Outward shift of the neighbours, maximum shift of a host atom and defect formation energy of point defects in crystals that contain tantalum

Values of outward shift of the neighbours, maximum shift of a host atom and defect formation energy for 15 point defects in crystals that contain tantalum. They were calculated in MACE 0.3.16 with MACE-MPA-0.

```
crystal     crystal structure                                                                 defect  mean outward shift of neighbours (Å)  max. shift of a host atom (Å)  defect formation energy (eV)
TiTaAlC                 P-3m1                      Al-on-C antisite (next to 6 Ti), cell of 32 atoms                                 0.257                          0.258                           5.8
TaAsO5                 P4/nmm                             O vacancy (next to 2 Ta), cell of 27 atoms                                 0.147                          0.177                           4.5
TaNbC2                  P-6m2                                           Ta vacancy, cell of 35 atoms                                 0.146                          0.244                           4.1
TaNb3C4                 P-6m2                                           Ta vacancy, cell of 31 atoms                                 0.103                          0.152                           4.5
HfTa4C5                  C2/m                             Ta vacancy (site 2 of 2), cell of 29 atoms                                 0.081                          0.107                           4.6
TaWC2                    Pmm2                                           Ta vacancy, cell of 31 atoms                                 0.079                          0.109                           4.6
HfTaNb2N4                P3m1                             Nb vacancy (site 2 of 2), cell of 31 atoms                                 0.052                          0.101                           2.0
TaFeSb                  I-4m2  Sb vacancy, −0.5% biaxial strain in the (001) plane, cell of 23 atoms                                 0.036                          0.133                           4.0
TaW6Mo                   P2/m                                    Mo-on-Ta antisite, cell of 32 atoms                                -0.018                          0.025                           0.3
TaSi5Ge6                P-4m2                      Si-on-Ge antisite (site 1 of 3), cell of 24 atoms                                -0.036                          0.387                          -0.1
TaSi2                  P6_222                                           Ta vacancy, cell of 26 atoms                                -0.046                          0.122                           3.4
TaNbCo4                 F-43m                                           Nb vacancy, cell of 23 atoms                                -0.048                          0.275                           2.8
Ta3Al5                 P4/mmm                             Ta vacancy (site 3 of 3), cell of 31 atoms                                -0.053                          0.119                           0.4
TaNbP2                   Imm2                                           Ta vacancy, cell of 35 atoms                                -0.059                          0.078                           2.8
TaNb7As2P6                 Cm                             Nb vacancy (site 2 of 7), cell of 31 atoms                                -0.063                          0.113                           2.7
```

Defect formation energy and outward shift of the neighbours tend to rise together. Where the defect formation energy is higher, the outward shift of the neighbours is mostly larger. An example that breaks the trend is the Ta vacancy in TaNbP2, whose defect formation energy of 2.8 eV is higher than the 0.3 eV of the Mo-on-Ta antisite in TaW6Mo, but whose outward shift of the neighbours of -0.059 Å is smaller than the -0.018 Å of the Mo-on-Ta antisite in TaW6Mo. Defect energies are for neutral defects, with atoms exchanged with the pure elements.